Calculations with SevenNet-0+D3(BJ) in SevenNet supply the density, volume per atom and formation energy of 11 crystals that contain aluminium, which the following table sets side by side. The mean atomic mass does not come from the calculations. It follows directly from the chemical formula.

```
crystal	structure	density (g/cm³)	mean atomic mass (u)	volume per atom (Å³)	formation energy (eV/atom)
Al3BiO6	R3	6.462	39	9.92	-2.57
TiAl2PbO6	P4/mmm	6.617	41	10.16	-2.30
AlInO3	I4/mcm	6.170	38	10.22	-2.22
AlGaCu2O4	C2/m	5.671	36	10.53	-1.75
Sc4AlN5	C2/m	4.331	28	10.61	-1.94
BaTiAl2O6	R32	5.160	34	10.78	-2.81
Al5Ga3N8	Pm	4.384	29	10.80	-1.20
AlGa3In2N6	P31m	6.027	46	12.62	-0.54
AlI3O9	P6_3	5.025	42	14.02	-1.05
AlIn2AsN2	Cm	5.665	60	17.57	-0.16
AlGaS3	Cm	3.413	39	18.77	-0.93
```

Where the formation energy is higher, the volume per atom tends to be larger too. With a formation energy of -2.22 eV/atom, AlInO3 outranks BaTiAl2O6 at -2.81 eV/atom. Its volume per atom, however, comes out smaller: 10.22 Å³ for AlInO3 against 10.78 Å³ for BaTiAl2O6. On average, the formation energy comes to -2.12 eV/atom for the 6 crystals that contain oxygen and to -0.95 eV/atom for the rest.